Using r2SCAN+rVV10 in VASP, we calculated the minimum direct gap and lattice parameter c of 12 crystals of the CdI2 type, and the results are listed below.

| crystal | minimum direct gap (eV) | c (Å) |
|---|---|---|
| HfS2 | 2.21 | 5.8688 |
| PbI2 | 2.59 | 7.0644 |
| TiS2 | 0.64 | 5.7257 |
| CdI2 | 3.08 | 6.8996 |
| MgI2 | 4.44 | 6.8935 |
| PtS2 | 1.02 | 5.1215 |
| GeI2 | 2.22 | 6.9072 |
| SnSe2 | 1.46 | 6.2318 |
| SiS2 | 2.32 | 5.8798 |
| PbBr2 | 2.88 | 6.2898 |
| PdO2 | 1.61 | 4.1010 |
| ZrS2 | 1.81 | 5.8552 |

In most cases, the crystals with a larger minimum direct gap also show a larger lattice parameter c. Counterexample: MgI2, minimum direct gap 4.44 eV, lattice parameter c 6.8935 Å, against PbI2, minimum direct gap 2.59 eV, lattice parameter c 7.0644 Å. The minimum direct gap is larger for MgI2, the lattice parameter c smaller.

Consider the series TiS2 0.64 eV, ZrS2 1.81 eV, HfS2 2.21 eV, where one element moves down its group. Each step raises the minimum direct gap. The largest minimum direct gap in the table belongs to MgI2 (4.44 eV). The smallest minimum direct gap belongs to TiS2 (0.64 eV). The 4 crystals that contain iodine have a mean minimum direct gap of 3.08 eV. The rest average 1.74 eV.